This table covers 13 crystals that contain nitrogen. It gives their phonon-limited electron mobility at 300 K and band gap, calculated with r2SCAN. The program was VASP. Mobilities combine HSE06 bands (VASP) with GGA electron–phonon couplings (Quantum ESPRESSO).

```
crystal   structure  electron mobility at 300 K (cm²/(V s))  band gap (eV)
GaN        P4_2/mnm                                 1558.65            2.3
Al3As2N       I-4m2                                 1402.82            0.7
AlGa2N3        Imm2                                 1229.33            3.0
MoN2          P-6m2                                  854.68            1.0
InAlN2        I-42d                                  700.70            1.8
Al4PN3           Pm                                  682.27            1.1
InAlN2       Pmn2_1                                  650.58            1.5
B3P2N          Imm2                                  504.01            0.9
GaAl3N4        R-3m                                  471.02            3.8
YSc2InN4         Cm                                  252.48            1.4
Mg3BN3       P4/mmm                                  175.17            0.6
HfTiN2O        I4mm                                  148.75            1.4
SbNO             Cc                                   64.32            1.7
```

GaN has the highest phonon-limited electron mobility at 300 K in the table, 1558.65 cm²/(V s). SbNO has the lowest phonon-limited electron mobility at 300 K, 64.32 cm²/(V s). There is no clear link between the phonon-limited electron mobility at 300 K and the band gap in these data. Of the crystals listed, 3 contain gallium. Mean phonon-limited electron mobility at 300 K: 1086.33 cm²/(V s). Mean for the remainder: 543.58 cm²/(V s).